The table lists the surface energy, density of states near the Fermi level and work function of 8 films with (101) faces, calculated with PBEsol in GPAW.

```
crystal	crystal structure	film	surface energy (J/m²)	DOS within 0.2 eV of the Fermi level (states/eV per atom)	work function (eV)
RbIn2Au4(101)	I4/mcm	9.1 Å	0.7	0.37	3.4
CsMn2P2(101)	I4/mmm	7.3 Å	1.0	0.43	3.8
NiW2(101)	I4/mmm	8.9 Å	3.3	0.84	4.1
ZnIn2(101)	I4/mcm	4.2 Å	0.6	0.56	4.1
TiTa2Ru3(101)	P4/mmm	8.7 Å	2.9	0.77	4.1
SrNi2Ge2(101)	I4/mmm	7.7 Å	1.1	0.60	4.3
SrNi2As2(101)	I4/mmm	7.6 Å	0.9	0.59	4.4
CoMo2(101)	I4/mcm	9.2 Å	3.3	1.25	4.6
```

Crystals with a higher density of states near the Fermi level tend to have a higher surface energy as well. The tendency does not hold for ZnIn2(101) and RbIn2Au4(101). Although ZnIn2(101) has a higher density of states near the Fermi level, 0.56 states/eV per atom compared with 0.37 states/eV per atom, its surface energy of 0.6 J/m² is lower than the 0.7 J/m² of RbIn2Au4(101). Of all crystals listed, CoMo2(101) has the highest density of states near the Fermi level (1.25 states/eV per atom), while RbIn2Au4(101) has the lowest density of states near the Fermi level (0.37 states/eV per atom).